# Formation energy and volume per atom computed for crystals of space group I4_1/a

Calculations with MACE-MPA-0 in MACE give the formation energy and volume per atom of the 11 crystals of space group I4_1/a shown in the table.

```
crystal,formation energy (eV/atom),volume per atom (Å³)
HfSiO4,-3.2846,9.9
HfNbO4,-3.0545,11.2
BiAsO4,-1.4733,13.2
NbBiO4,-2.2326,13.8
Au2PbO4,-0.6409,14.6
SrAu2O4,-1.2147,14.7
Li2Si2O5,-2.6818,15.4
BaAu2O4,-1.1960,16.1
RbIO4,-0.9263,21.1
AuSn4,-0.0573,26.6
LaNbSe4,-1.0800,28.9
```

- A larger volume per atom mostly goes with a higher formation energy in this table.
- The trend does not hold for every pair. BaAu2O4 has the larger volume per atom (16.1 Å³ against 14.6 Å³), yet its formation energy is lower than that of Au2PbO4 (-1.1960 eV/atom against -0.6409 eV/atom).
- The largest volume per atom in the table belongs to LaNbSe4, with 28.9 Å³. The smallest belongs to HfSiO4, with 9.9 Å³.